For 10 crystals that contain tin, volume per atom and formation energy were calculated with PET-OMAD-S using UPET. The results are listed below.

| crystal | structure | volume per atom (Å³) | formation energy (eV/atom) |
|---|---|---|---|
| Sc3Sn | Cu3Au type | 21.841 | -0.48 |
| AuPdSn2 | P-3m1 | 20.880 | -0.40 |
| Y3Sn6N11 | P4bm | 15.990 | -0.22 |
| SnS | P4_2/mmc | 24.961 | -0.19 |
| Ge3SnTe4 | P4/mmm | 27.008 | -0.13 |
| CuAuSn2 | P312 | 20.441 | -0.12 |
| AuSn2Pb2 | Ccc2 | 26.660 | -0.06 |
| SnSb | Pmna | 27.555 | 0.04 |
| V4Ge5Sn | I-4 | 17.580 | 0.14 |
| Al2Sn | P6_222 | 20.006 | 0.15 |

At the top of the volume per atom range is SnSb with 27.555 Å³. At the bottom is Y3Sn6N11 with 15.990 Å³. The data show no consistent pattern between volume per atom and formation energy.